For 12 crystals with the rutile structure that contain oxygen we have calculated the lattice parameter c, density and minimum optical phonon frequency with PET-MAD-S 1.6, using UPET 0.3.1, and the results are collected in the following table.

| crystal | c (Å) | density (g/cm³) | min. optical phonon at Γ (cm⁻¹) |
|---|---|---|---|
| IrO2 | 3.17 | 11.66 | 164.0 |
| PbO2 | 3.40 | 9.34 | 29.1 |
| HfO2 | 3.23 | 9.30 | 100.5 |
| RuO2 | 3.11 | 7.08 | 170.8 |
| SnO2 | 3.21 | 6.90 | 116.5 |
| GeO2 | 2.87 | 6.22 | 169.4 |
| ZrO2 | 3.26 | 5.30 | 110.2 |
| SiO2 | 2.67 | 4.27 | 234.2 |
| Rb2O | 4.41 | 3.44 | -38.8 |
| Na2O | 3.64 | 2.10 | 58.2 |
| K2O | 4.23 | 2.05 | -49.5 |
| Li2O | 3.06 | 1.77 | 179.4 |

In the table, SiO2 has the highest minimum optical phonon frequency and K2O the lowest, with values of 234.2 cm⁻¹ and -49.5 cm⁻¹ respectively. In most cases, a crystal with a higher minimum optical phonon frequency has a smaller lattice parameter c, though this should be read as a tendency rather than a strict rule. The tendency does not hold for RuO2 and GeO2. With a higher minimum optical phonon frequency (170.8 cm⁻¹ against 169.4 cm⁻¹), RuO2 still has a larger lattice parameter c (3.11 Å against 2.87 Å). Consider SiO2 234.2 cm⁻¹, GeO2 169.4 cm⁻¹, SnO2 116.5 cm⁻¹, PbO2 29.1 cm⁻¹. Here one element moves down its group of the periodic table, and the minimum optical phonon frequency drops steadily from one member to the next. A negative phonon frequency in this table is the conventional way of writing an imaginary one, so its presence indicates that the structure, as given, is not stable.